## Table of band gap and mean nearest-neighbour distance for crystals that contain sodium

Listed below are 8 crystals that contain sodium together with their band gap and mean nearest-neighbour distance, as obtained from calculations with PBEsol in VASP 6.6.1.

```
crystal	structure	band gap (eV)	mean nearest-neighbour distance (Å)
NaTcO4	I4_1/a	2.94	1.8466
Na5AlSe2S2	P2_1	2.32	2.5406
NaBiO2	P4mm	1.04	2.2373
Na2AlIn	I-4m2	0.00	3.0739
NaGa4	I4/mmm	0.00	2.6690
Na3InSe2	Pmmm	0.00	2.7556
Na2Zn	I4/mcm	0.00	2.9359
Na2TiWO6	P4/mmm	0.00	2.0303
```

Ordering the crystals by mean nearest-neighbour distance shows that the band gap mostly runs the other way. Those with a larger mean nearest-neighbour distance usually have a smaller band gap. The trend does not hold for all pairs. The mean nearest-neighbour distance of Na5AlSe2S2 is larger than that of Na2TiWO6 (2.5406 Å against 2.0303 Å), but its band gap is larger (2.32 eV against 0.00 eV). Among the entries, Na2AlIn has the largest mean nearest-neighbour distance, at 3.0739 Å, and NaTcO4 has the smallest mean nearest-neighbour distance, at 1.8466 Å.

As is usual for PBEsol, the calculated band gaps are expected to be smaller than measured ones.